Each row below is one of 6 sheets that contain bismuth, with its ionisation energy, band gap and electron affinity as calculated by VASP using rSCAN. The structures used here were relaxed beforehand with PBE+D3(BJ).

```
crystal	form	ionisation energy (eV)	band gap (eV)	electron affinity (eV)
MnBi2Te4	single layer	5.00	1.03	3.974
BiSbTe2Se	single layer	5.31	1.00	4.315
Bi2Te2Se	parallel, Te over Bi	5.33	0.85	4.490
Bi4Te2Se3S	2 layers	5.47	0.62	4.855
Bi2Te3	single layer	5.62	1.35	4.271
BiBr3	single layer	7.54	3.33	4.211
```

If you sort by band gap, BiBr3 comes out on top with 3.33 eV, while Bi4Te2Se3S sits at the bottom with 0.62 eV. The electron affinity mostly runs against the band gap: when the band gap is larger, the electron affinity is usually smaller. One exception is Bi2Te3. Its band gap is larger than that of MnBi2Te4 (1.35 eV against 1.03 eV), yet its electron affinity is larger (4.271 eV against 3.974 eV). Grouping the rows helps here: the crystals that contain selenium, 3 in all, have a mean band gap of 0.82 eV, and the others have a mean of 1.90 eV.